**Computed density, mean nearest-neighbour distance and maximum zone-centre phonon frequency without LO shift for crystals with the zinc-blende structure**

Listed here are 7 crystals with the zinc-blende structure together with their density, mean nearest-neighbour distance and maximum zone-centre phonon frequency without LO shift. All values were obtained from SevenNet-l3i5+D3(BJ) calculations carried out in SevenNet 0.13.0.

| crystal | density (g/cm³) | mean nearest-neighbour distance (Å) | max. phonon at Γ, no LO shift (cm⁻¹) |
|---|---|---|---|
| InAs | 5.50 | 2.6492 | 202.4 |
| InP | 4.73 | 2.5522 | 338.2 |
| AlP | 2.38 | 2.3587 | 408.9 |
| InN | 6.75 | 2.1757 | 440.7 |
| HfC | 10.05 | 2.1700 | 484.4 |
| GaN | 6.03 | 1.9563 | 529.1 |
| AlN | 3.26 | 1.8933 | 643.6 |

Without exception, sorting the crystals by mean nearest-neighbour distance gives the opposite order to sorting them by maximum zone-centre phonon frequency without LO shift. A mean maximum zone-centre phonon frequency without LO shift of 327.1 cm⁻¹ is found for the 3 crystals that contain indium, against 516.5 cm⁻¹ for all others in the table.